Below are 6 crystals of space group Ccce with their density, lattice parameter b and lattice parameter a. The values come from LDA calculations run in Quantum ESPRESSO.

| crystal | density (g/cm³) | b (Å) | a (Å) |
|---|---|---|---|
| PtPb4 | 13.082 | 11.9155 | 6.6071 |
| PtSn4 | 9.755 | 11.3033 | 6.3716 |
| Cd4Pt | 9.675 | 12.2225 | 6.0126 |
| PtSb4 | 9.357 | 11.9954 | 6.3021 |
| AuSn4 | 9.259 | 11.6448 | 6.4857 |
| Al4Pt | 5.919 | 11.4095 | 5.4447 |

Between the lattice parameter b and the density, this table shows no clear connection. The lattice parameter b ranges from 11.3033 Å for PtSn4 to 12.2225 Å for Cd4Pt.